Calculations with the unnamed plane-wave code at the PBEsol level have now been completed for 13 point defects in crystals that contain phosphorus, and the table gives their substitution energy and maximum atomic spin moment.

```
crystal,crystal structure,defect,substitution energy (eV),max. spin moment of an atom (μB)
Cu2WP2Cl2,–,"Nb-doped, sheet, cell of 28 atoms",-1.110,0.15
Cr5P4I4,P3m1,"S-doped, cell of 26 atoms",-0.356,2.41
CdGeP2,I-42d,"Nb-doped, cell of 32 atoms",0.523,0.46
GaP,wurtzite,"Ti-doped, cell of 36 atoms",0.605,0.64
CdSiP2,I-42d,"V-doped, cell of 40 atoms",0.983,2.09
CuPN2,I-42d,"Fe-doped, cell of 32 atoms",1.084,2.43
MoP,WC type,"Fe-doped, cell of 36 atoms",1.114,1.38
AlP,zinc blende,"V-doped, cell of 54 atoms",1.708,1.65
TaGaCd2P4,Pmm2,"Si-doped, cell of 32 atoms",1.925,0.10
FeP,Pnma,"Te-doped, +4.5% biaxial strain in the (001) plane, cell of 32 atoms",1.969,0.75
ZnSnP2,I-42d,"W-doped, cell of 32 atoms",2.003,0.83
MnNiP,P-62m,"C-doped, cell of 27 atoms",2.853,2.18
YPO4,I4_1/amd,"N-doped, cell of 36 atoms",5.290,0.45
```

No clear connection between maximum atomic spin moment and substitution energy appears in these results. The defects are neutral, and their energies are for atoms exchanged with the pure elements.